**Defect formation energy and density of states near the Fermi level for a set of sulfur vacancies in crystals that contain sulfur**

Calculations with PBE in VASP provided the defect formation energy and density of states near the Fermi level of the 10 sulfur vacancies in crystals that contain sulfur in the table.

| crystal | crystal structure | defect | defect formation energy (eV) | DOS within 0.4 eV of the Fermi level (states/eV per atom) |
|---|---|---|---|---|
| Zr2CS | P6_3/mmc | S vacancy, cell of 31 atoms | 3.99 | 0.267 |
| ScS | rock salt | S vacancy, cell of 31 atoms | 3.57 | 0.561 |
| Hf2CS | R-3m | S vacancy, cell of 27 atoms | 3.25 | 0.312 |
| Ta5AuS | F-43m | S vacancy, cell of 27 atoms | 3.00 | 0.614 |
| Cr2FeS4 | spinel | S vacancy, cell of 27 atoms | 2.94 | 0.501 |
| ScVSi2S2 | P4mm | S vacancy (next to 4 Sc and 1 V), cell of 23 atoms | 2.56 | 0.518 |
| TaAgS3 | Cmcm | S vacancy (10-fold site), cell of 29 atoms | 1.67 | 0.236 |
| Pt3Bi2S2 | I2_13 | S vacancy, cell of 27 atoms | 1.60 | 0.308 |
| Cu2SeS | P3m1 | S vacancy (site 2 of 3), cell of 35 atoms | 1.35 | 0.419 |
| Li2CuS2 | P-4m2 | S vacancy, −1.5% biaxial strain in the (001) plane, cell of 29 atoms | 0.66 | 0.431 |

No clear relation between the density of states near the Fermi level and the defect formation energy is apparent in this table. The density of states near the Fermi level is almost equal for the S vacancy in Hf2CS and the S vacancy in Pt3Bi2S2, at 0.312 states/eV per atom and 0.308 states/eV per atom. The defect formation energy, in contrast, is 3.25 eV for the S vacancy in Hf2CS and 1.60 eV for the S vacancy in Pt3Bi2S2.